Crystals with the rock-salt structure and their densities of states near the Fermi level

For 12 crystals with the rock-salt structure, the densities of states near the Fermi level were calculated with PBE. The calculations were run in FLEUR MaX-R8.1, and the results are collected in the table below. Before these calculations, all structures were relaxed with PBEsol. The mean atomic mass is not a calculated result. It follows directly from the chemical formula.

| crystal | mean atomic mass (u) | DOS within 0.2 eV of the Fermi level (states/eV per atom) |
|---|---|---|
| MoP | 63.5 | 1.199 |
| CeC | 76.1 | 0.860 |
| PdSe | 92.7 | 0.570 |
| InP | 72.9 | 0.523 |
| InSe | 96.9 | 0.485 |
| InSi | 71.5 | 0.476 |
| HgS | 116.3 | 0.445 |
| CdTe | 120.0 | 0.416 |
| BAs | 42.9 | 0.389 |
| GaTe | 98.7 | 0.385 |
| GdN | 85.6 | 0.053 |
| ScN | 29.5 | 0.023 |

Knowing the density of states near the Fermi level of a crystal in this table says little about its mean atomic mass. BAs and GaTe have nearly the same density of states near the Fermi level, at 0.389 states/eV per atom and 0.385 states/eV per atom. Their mean atomic masses, however, differ clearly: 42.9 u and 98.7 u.